Computed values of density, band gap and mean nearest-neighbour distance for crystals that contain boron

This table presents the density, band gap and mean nearest-neighbour distance of 13 crystals that contain boron. The values were computed with revPBE using SIESTA. The mean atomic mass is not a result of the calculations but follows directly from the chemical formula.

```
crystal,density (g/cm³),mean atomic mass (u),band gap (eV),mean nearest-neighbour distance (Å)
ZnIr2B2 (I4/mmm),13.648,94,0.000,2.246
GaB2As3 (Imm2),5.044,53,0.790,2.177
InBP2 (P3m1),4.125,47,0.000,2.160
AlBP2 (P-4m2),2.536,25,0.876,2.141
FeNiW4B4 (C2/m),14.094,89,0.000,2.104
FeNiMo4B4 (C2/m),8.602,54,0.000,2.094
AlBPN (Cm),2.797,21,0.000,1.818
MgB2C2 (P-3m1),3.044,14,1.984,1.804
InBN2 (P3m1),5.793,38,0.780,1.730
B4C (R-3m),2.422,11,1.443,1.629
B4C3 (R-3m),2.897,11,0.788,1.629
BN (wurtzite),3.425,12,5.409,1.572
BC2N (Pmm2),3.358,12,1.838,1.561
```

A higher mean atomic mass is usually accompanied by a smaller band gap in this table. An exception is GaB2As3 compared with AlBPN. Its mean atomic mass is higher: 53 u versus 21 u. Its band gap is larger: 0.790 eV versus 0.000 eV. A further counterexample is provided by MgB2C2 and B4C3. Although the mean atomic mass of MgB2C2 is higher (14 u against 11 u), its band gap is larger, at 1.984 eV as opposed to 0.788 eV for B4C3. Splitting the table into the 4 crystals that contain nitrogen and the remainder gives mean band gaps of 2.007 eV and 0.653 eV, respectively.